**Crystals of space group Cmcm: volume per atom, formation energy and maximum atomic spin moment**

Logged here are 8 crystals of space group Cmcm with their volume per atom, formation energy and maximum atomic spin moment, computed at the PBE+U level using VASP 6.6.1.

\begin{tabular}{lrrr}
\hline
crystal & volume per atom (Å³) & formation energy (eV/atom) & max. spin moment of an atom (μB) \\
\hline
K2GdIn7 & 30.0 & -0.20 & 6.99 \\
NiSO4 & 11.1 & -1.72 & 1.82 \\
LiMn2F5 & 14.2 & -2.99 & 4.68 \\
La3CrSnO8 & 16.1 & -3.06 & 1.06 \\
GaCoO3 & 10.5 & -1.67 & 2.83 \\
KNiCuO2 & 14.9 & -0.92 & 1.28 \\
NaZrMnF7 & 15.0 & -3.54 & 4.69 \\
Ba4NaCrO6 & 18.9 & -2.55 & 2.84 \\
\hline
\end{tabular}

In this table there is no clear relation between maximum atomic spin moment and formation energy. The highest formation energy in the table belongs to K2GdIn7 (-0.20 eV/atom), and the lowest to NaZrMnF7 (-3.54 eV/atom).